Logged here are 7 crystals of space group I4/mmm with their density of states near the Fermi level, degree of spin polarisation near the Fermi level and net spin moment per atom, computed at the PBE level using Quantum ESPRESSO 7.5. The crystal structures had been relaxed beforehand with PBEsol. Unlike the other columns, the mean atomic mass is not a computed quantity but follows from the formula.

| crystal | mean atomic mass (u) | DOS within 0.2 eV of the Fermi level (states/eV per atom) | degree of spin polarisation (%) | net moment per atom (μB) |
|---|---|---|---|---|
| Sr2VO4 | 41.5 | 0.32 | 82.7 | 0.12 |
| Al2Co2Cu | 47.1 | 0.70 | 52.3 | 0.49 |
| ZrRu2N3 | 55.9 | 0.52 | 8.0 | 0.21 |
| VCo3 | 56.9 | 1.07 | 39.0 | 0.56 |
| Co3Cu | 60.1 | 1.22 | 74.4 | 1.27 |
| RuGe2 | 82.1 | 0.91 | 23.0 | 0.09 |
| Co2Rh2Ru | 85.0 | 1.14 | 20.7 | 0.75 |

For density of states near the Fermi level, the extremes are Co3Cu at 1.22 states/eV per atom and Sr2VO4 at 0.32 states/eV per atom, the former being the highest and the latter the lowest in the set. Net spin moment per atom and density of states near the Fermi level broadly go together here: a larger net spin moment per atom usually comes with a higher density of states near the Fermi level.

Compare ZrRu2N3 and RuGe2. Although ZrRu2N3 has the larger net spin moment per atom (0.21 μB, with 0.09 μB for RuGe2), its density of states near the Fermi level is lower, at 0.52 states/eV per atom against 0.91 states/eV per atom. Splitting the table, the 4 crystals that contain cobalt average 1.03 states/eV per atom in density of states near the Fermi level, and the rest average 0.58 states/eV per atom.